### Gap between filled and empty levels and maximum atomic spin moment of point defects in crystals that contain aluminium from calculation

Here we gather the calculated gap between filled and empty levels and maximum atomic spin moment of 7 point defects in crystals that contain aluminium. Every value was obtained with r2SCAN+D3(BJ) using the unnamed plane-wave code. The structures used here were not relaxed with the same method but had been relaxed beforehand with PBEsol.

| crystal | crystal structure | defect | gap between filled and empty levels (eV) | max. spin moment of an atom (μB) |
|---|---|---|---|---|
| ScAl3O6 | Cm | Al vacancy (site 2 of 3), cell of 29 atoms | 0.03 | 0.6 |
| Al3GaO6 | Cm | N-doped, cell of 30 atoms | 2.07 | 0.6 |
| Ga3AlN4 | Cm | Ga vacancy (site 2 of 3), cell of 31 atoms | 0.65 | 0.6 |
| AlN | wurtzite | Al vacancy, +1% biaxial strain in the (0001) plane, cell of 35 atoms | 0.53 | 0.5 |
| ScAlN2 | Pmmm | Sc vacancy, +1.6% biaxial strain in the (100) plane, cell of 63 atoms | 0.00 | 0.2 |
| Sc3AlO6 | R3 | F interstitial, cell of 41 atoms | 0.00 | 0.2 |
| AlGa4As5 | R3m | As vacancy (site 4 of 5), cell of 39 atoms | 0.00 | 0.1 |

A general trend links the two properties, in that a larger gap between filled and empty levels usually comes with a larger maximum atomic spin moment. The Al vacancy in AlN and the Al vacancy in ScAl3O6 run against this tendency. The Al vacancy in AlN has the larger gap between filled and empty levels (0.53 eV against 0.03 eV), while its maximum atomic spin moment of 0.5 μB is smaller than the 0.6 μB of the Al vacancy in ScAl3O6. Averaged over the 3 crystals that contain scandium, the gap between filled and empty levels comes to 0.01 eV. The remaining crystals give a mean of 0.81 eV.